Calculated maximum shift of a host atom and outward shift of the neighbours for point defects in crystals that contain iron

Here are 15 point defects in crystals that contain iron. For each I give the maximum shift of a host atom and outward shift of the neighbours as I calculated them at the EAM level with LAMMPS.

| crystal | crystal structure | defect | max. shift of a host atom (Å) | mean outward shift of neighbours (Å) |
|---|---|---|---|---|
| TaFe2 | cubic Laves | Ta-on-Fe antisite, cell of 24 atoms | 0.06 | 0.055 |
| FeNiPt2 | P4/mmm | Pt-on-Fe antisite, cell of 32 atoms | 0.04 | 0.036 |
| FeNi6Pt | P4/mmm | Pt-on-Ni antisite (next to 4 Fe and 8 Ni), cell of 32 atoms | 0.04 | 0.029 |
| Fe7Co | Im-3m | Fe-on-Co antisite, cell of 32 atoms | 0.00 | 0.002 |
| FeCo2Ni4Pt | P-4m2 | Co-on-Fe antisite, cell of 32 atoms | 0.01 | 0.001 |
| FeNi3 | Cu3Au type | Fe-on-Ni antisite, cell of 32 atoms | 0.02 | 0.000 |
| Fe7Co6Ni | P2/m | Co-on-Fe antisite (site 2 of 4), cell of 28 atoms | 0.01 | -0.001 |
| FeCo2Pt | Pmmm | Fe-on-Pt antisite, cell of 32 atoms | 0.04 | -0.031 |
| Fe2Ni3Pt3 | Pmm2 | Fe vacancy (site 2 of 2), cell of 31 atoms | 0.22 | -0.036 |
| Fe12PdPt3 | I4/mmm | Pt vacancy (site 2 of 2), cell of 31 atoms | 0.06 | -0.039 |
| FePt3 | Cu3Au type | Pt vacancy, cell of 31 atoms | 0.07 | -0.051 |
| Fe3Ni | Fm-3m | Ni vacancy, cell of 31 atoms | 0.06 | -0.055 |
| FePt | P4/mmm | Pt vacancy, cell of 31 atoms | 0.08 | -0.058 |
| Fe3CoNiPt | P3m1 | Ni vacancy, cell of 35 atoms | 0.20 | -0.061 |
| Fe4Co3Ni | I4/mmm | Co vacancy (site 1 of 2), cell of 31 atoms | 0.09 | -0.075 |

There is a loose tendency for crystals with a larger maximum shift of a host atom to have a smaller outward shift of the neighbours. I'd point out the Ta-on-Fe antisite in TaFe2 and the Co-on-Fe antisite in Fe7Co6Ni as a counterexample. The Ta-on-Fe antisite in TaFe2 has a maximum shift of a host atom of 0.06 Å and the Co-on-Fe antisite in Fe7Co6Ni one of 0.01 Å, while their outward shifts of the neighbours are 0.055 Å and -0.001 Å, so the outward shift of the neighbours of the Ta-on-Fe antisite in TaFe2 is larger. I see this again for the Pt-on-Fe antisite in FeNiPt2 against the Co-on-Fe antisite in FeCo2Ni4Pt. The values of 0.04 Å and 0.01 Å make the Pt-on-Fe antisite in FeNiPt2 the one with the larger maximum shift of a host atom, whereas its outward shift of the neighbours, at 0.036 Å, is larger than the value for the Co-on-Fe antisite in FeCo2Ni4Pt, 0.001 Å.